Each row gives maximum zone-centre phonon frequency without LO shift, bulk modulus and formation energy for one of 8 crystals that contain hafnium. The values come from PET-OMat-S calculations in UPET.

| crystal | max. phonon at Γ, no LO shift (cm⁻¹) | bulk modulus (GPa) | formation energy (eV/atom) |
|---|---|---|---|
| HfTaVN3 (P3m1) | 529.8 | 257.95 | -1.247 |
| Hf2RuN3 (I4/mmm) | 729.0 | 245.00 | -1.142 |
| Hf2CoPt3Si4 (C222) | 540.8 | 183.43 | -0.760 |
| Hf3IrSi4 (Pm) | 412.2 | 158.30 | -0.620 |
| HfTiSi4 (F222) | 383.8 | 133.89 | -0.484 |
| HfVW (Imma) | 317.5 | 171.43 | -0.118 |
| HfSiC2 (P-4m2) | 731.2 | 168.35 | -0.023 |
| HfV (WC type) | 227.2 | 110.68 | 0.376 |

Crystals with a higher bulk modulus mostly have a lower formation energy. HfVW and Hf3IrSi4 go against this tendency. HfVW has the higher bulk modulus of the two (171.43 GPa against 158.30 GPa). Yet its formation energy is higher: -0.118 eV/atom against -0.620 eV/atom. For HfTaVN3 the bulk modulus is 257.95 GPa, the highest value here. For HfV it is 110.68 GPa, the lowest value.